Listed below are the density, minimum optical phonon frequency, mean nearest-neighbour distance and Poisson's ratio of 11 crystals that contain oxygen, as calculated with MACE-MPA-0 using MACE 0.3.16.

<table>
<tr><th>crystal</th><th>structure</th><th>density (g/cm³)</th><th>min. optical phonon at Γ (cm⁻¹)</th><th>mean nearest-neighbour distance (Å)</th><th>Poisson's ratio</th></tr>
<tr><td>Zr3Si2O10</td><td>C2/m</td><td>4.44</td><td>51</td><td>1.83</td><td>0.24</td></tr>
<tr><td>RbScSiO4</td><td>P6_3</td><td>2.90</td><td>56</td><td>1.89</td><td>0.25</td></tr>
<tr><td>HfGeN2O</td><td>Cc</td><td>5.72</td><td>77</td><td>1.85</td><td>0.28</td></tr>
<tr><td>Sr2ScNbO6</td><td>Amm2</td><td>4.87</td><td>53</td><td>2.12</td><td>0.29</td></tr>
<tr><td>LaAl2GaO6</td><td>R3</td><td>5.56</td><td>112</td><td>1.97</td><td>0.31</td></tr>
<tr><td>MgSi2O4</td><td>Imma</td><td>3.14</td><td>114</td><td>1.79</td><td>0.32</td></tr>
<tr><td>NaLaRu2O6</td><td>Amm2</td><td>6.33</td><td>90</td><td>2.10</td><td>0.32</td></tr>
<tr><td>HfNb3O8</td><td>Immm</td><td>6.53</td><td>69</td><td>2.05</td><td>0.35</td></tr>
<tr><td>TaNb3O8</td><td>C2/m</td><td>6.67</td><td>-166</td><td>2.02</td><td>0.36</td></tr>
<tr><td>ZrHfN2O</td><td>I4mm</td><td>5.84</td><td>130</td><td>2.05</td><td>0.39</td></tr>
<tr><td>ZrHf2NbO8</td><td>P-42m</td><td>8.23</td><td>98</td><td>2.04</td><td>0.42</td></tr>
</table>

Where the Poisson's ratio is higher, the density is mostly higher too. Counter to this tendency, the density of MgSi2O4 (3.14 g/cm³) is lower than that of HfGeN2O (5.72 g/cm³), even though the Poisson's ratio of MgSi2O4 is higher (0.32 vs 0.28). Another deviation is observed for ZrHfN2O and HfNb3O8. The higher Poisson's ratio is obtained for ZrHfN2O (0.39, against 0.35 for HfNb3O8), but the density of ZrHfN2O, 5.84 g/cm³, is lower than the value of 6.53 g/cm³ obtained for HfNb3O8. Averaged over the 3 crystals that contain silicon, the Poisson's ratio is 0.27. For the other crystals, the average is 0.34. Of the crystals listed, ZrHf2NbO8 has the highest Poisson's ratio (0.42) and Zr3Si2O10 the lowest Poisson's ratio (0.24). In the table of phonon frequencies, negative values denote imaginary frequencies, which indicate that the structure is not stable in this form.